### Calculated surface energy and mean nearest-neighbour distance of films that contain phosphorus

Below are the surface energy and mean nearest-neighbour distance of 9 films that contain phosphorus, as calculated using PET-OMAD-S+D3(BJ) in UPET 0.3.1.

```
crystal,crystal structure,film,surface energy (J/m²),mean nearest-neighbour distance (Å)
Mg3P2(111),Pn-3m,10.4 Å,0.695,2.5155
NbP(110),I4_1md,5.9 Å,3.245,2.4473
Al3Sb2P(100),Imm2,6.3 Å,0.954,2.4391
Ga5As4P(11-20),R3m,7.9 Å,0.965,2.3937
Al3Ga2As3P2(11-20),R3m,4.0 Å,0.932,2.3513
AlGeP(11-20),P3m1,9.8 Å,1.303,2.3478
Al5InP6(010),Cm,11.7 Å,1.284,2.3454
Ga5As3P2(100),Imm2,3.9 Å,0.882,2.3342
AlGaInP3(11-20),P3m1,4.0 Å,0.935,2.3295
```

No clear trend links surface energy with mean nearest-neighbour distance across these crystals.